## Notes on band gaps in crystals of three elements

Calculated band gaps for 14 crystals of three elements (G0W0@PBE, VASP 6.6.1). Structures were relaxed beforehand with PBE. The mean atomic mass is not a calculated result but follows from the formula.

```
crystal                band gap (eV)  mean atomic mass (u)
NbRuSb (half-Heusler)          0.534                   105
VRuSb (half-Heusler)           0.571                    91
Y4P2S3 (P-43m)                 0.655                    57
ZrPdSn (half-Heusler)          0.697                   105
Al2InSb3 (P3m1)                1.073                    89
Tl3SbS3 (R3m)                  2.196                   119
Mg2FeH6 (Fm-3m)                2.889                    12
Rb2PdCl6 (Fm-3m)               3.586                    54
LiAgF2 (P3m1)                  3.617                    38
Be4SeS3 (P-43m)                3.858                    26
Na2TiCl6 (Fm-3m)               4.477                    34
SnSiO4 (C2)                    4.804                    35
ScAl3O6 (P-3m1)                6.255                    22
Li3SbO4 (P-43m)                6.383                    26
```

Range of band gap: from 0.534 eV for NbRuSb up to 6.383 eV for Li3SbO4. In crystals whose band gap is larger, the mean atomic mass is mostly lower. The trend fails for SnSiO4 and Mg2FeH6. Although the band gap of SnSiO4 is larger (4.804 eV, against 2.889 eV), its mean atomic mass is higher, at 35 u against 12 u. Tl3SbS3 and VRuSb likewise break the pattern. Although the band gap of Tl3SbS3 is larger (2.196 eV against 0.571 eV), its mean atomic mass is higher (119 u against 91 u). Mean band gap: 5.814 eV for the 3 crystals that contain oxygen, 2.196 eV for the rest.